This table contains formation energy, maximum atomic spin moment and density of states near the Fermi level of 7 crystals of space group P4mm that contain arsenic, computed at the PBEsol level with GPAW. The mean atomic mass was obtained from the formula, not from the calculations.

| crystal | mean atomic mass (u) | formation energy (eV/atom) | max. spin moment of an atom (μB) | DOS within 0.2 eV of the Fermi level (states/eV per atom) |
|---|---|---|---|---|
| Mn2Ag2SbAs | 87.05 | 0.185 | 3.52 | 0.372 |
| Mn2Au2SbAs | 116.75 | 0.139 | 3.46 | 0.518 |
| Mn2Cu2SbAs | 72.27 | 0.085 | 3.20 | 0.363 |
| Mn2Zn2SbAs | 72.89 | 0.058 | 2.70 | 0.691 |
| Mn2Cu2AsP | 57.14 | -0.143 | 2.69 | 0.334 |
| Fe4SbAs | 70.01 | 0.018 | 2.44 | 0.932 |
| Fe2Cu2AsP | 57.45 | -0.045 | 0.98 | 0.723 |

Crystals with a higher formation energy mostly have a larger maximum atomic spin moment as well. An exception is seen for Fe4SbAs and Mn2Cu2AsP: Fe4SbAs has the higher formation energy of the two (0.018 eV/atom against -0.143 eV/atom), yet its maximum atomic spin moment is smaller (2.44 μB against 2.69 μB). No monotonic trend in maximum atomic spin moment is found down the group in the series Mn2Cu2SbAs 3.20 μB, Mn2Ag2SbAs 3.52 μB, Mn2Au2SbAs 3.46 μB, in which only one element is varied. Of the listed crystals, Mn2Ag2SbAs has the largest maximum atomic spin moment, at 3.52 μB, and Fe2Cu2AsP the smallest, at 0.98 μB.